Computed change in volume per atom and distance to the site's neighbours across point defects in crystals that contain tin

What follows is a table of change in volume per atom and distance to the site's neighbours for 9 point defects in crystals that contain tin, computed with PBEsol in VASP 6.6.1.

```json
[
  {"crystal": "Cu2ZnSnSe4", "crystal structure": "I-42m", "defect": "Co-doped, cell of 32 atoms", "change in volume (%)": 0.09, "mean distance to neighbours (Å)": 2.337},
  {"crystal": "Ba2TiSnO6", "crystal structure": "Fm-3m", "defect": "16.7% P", "change in volume (%)": 13.20, "mean distance to neighbours (Å)": 2.419},
  {"crystal": "Si2Ge3SnN8", "crystal structure": "Pm", "defect": "16.7% Al", "change in volume (%)": 0.65, "mean distance to neighbours (Å)": 1.882},
  {"crystal": "BaAg2SnS4", "crystal structure": "I222", "defect": "Fe-doped, cell of 32 atoms", "change in volume (%)": -3.26, "mean distance to neighbours (Å)": 2.259},
  {"crystal": "Sn3TeSe2", "crystal structure": "P-3m1", "defect": "Sb-doped, cell of 24 atoms", "change in volume (%)": -0.84, "mean distance to neighbours (Å)": 3.044},
  {"crystal": "SnPb4Se5", "crystal structure": "I4/mmm", "defect": "25% In", "change in volume (%)": -2.47, "mean distance to neighbours (Å)": 2.978},
  {"crystal": "Sn3Pb4Se5S2", "crystal structure": "Imm2", "defect": "Bi-doped, cell of 28 atoms", "change in volume (%)": 0.61, "mean distance to neighbours (Å)": 2.972},
  {"crystal": "Si7Sn9", "crystal structure": "Cm", "defect": "5.56% Ga", "change in volume (%)": -1.50, "mean distance to neighbours (Å)": 2.463},
  {"crystal": "Nb3Sn", "crystal structure": "Pm-3n", "defect": "4.17% Zr", "change in volume (%)": 0.73, "mean distance to neighbours (Å)": 3.093}
]
```

Nb3Sn with 4.17% Zr has the largest distance to the site's neighbours here (3.093 Å), and Si2Ge3SnN8 with 16.7% Al the smallest (1.882 Å). Distance to the site's neighbours and change in volume per atom show no clear relation here. With distance to the site's neighbours values of 2.419 Å and 2.463 Å, Ba2TiSnO6 with 16.7% P and Si7Sn9 with 5.56% Ga are nearly matched, whereas their change in volume per atom comes out at 13.20 % and -1.50 %.